# Calculated minimum direct gaps of crystals of four elements

This table covers 12 crystals of four elements. Their minimum direct gaps were calculated with B3LYP using VASP 6.6.1. All structures were first relaxed with r2SCAN. The mean atomic mass is not a calculated result. It follows from the chemical formula.

```
crystal      structure  mean atomic mass (u)  minimum direct gap (eV)
CaMgC2O6           R-3                 18.44                    7.853
Cd3TeSeS          Imm2                 95.98                    1.647
Ga2CuAgSe4         I-4                 78.34                    1.584
BaZrTi2O7         Imma                 39.66                    4.246
Zr2HfPb3Se9       P3m1                112.89                    1.459
Sc2AsPO8         I-4m2                 26.98                    6.535
Cu2HgSiTe4       I-42m                108.27                    1.138
Ba2ScTaO6         Pmm2                 59.66                    3.151
Ba2HfTiO6         Pmm2                 59.70                    4.392
Sc2AlGaO6        P-6m2                 28.26                    5.514
LiGa2CuSe4         I-4                 65.73                    2.413
ScAlIn2O6           R3                 39.76                    4.562
```

In this set the minimum direct gap is largest for CaMgC2O6 (7.853 eV) and smallest for Cu2HgSiTe4 (1.138 eV). Crystals with a larger minimum direct gap tend to have a lower mean atomic mass. Compared with Ga2CuAgSe4, Cd3TeSeS has a larger minimum direct gap, 1.647 eV against 1.584 eV. Even so, its mean atomic mass of 95.98 u is higher than that of Ga2CuAgSe4, 78.34 u. Split by whether they contain oxygen, the crystals give mean minimum direct gaps of 5.179 eV for the 7 that do and 1.648 eV for the others.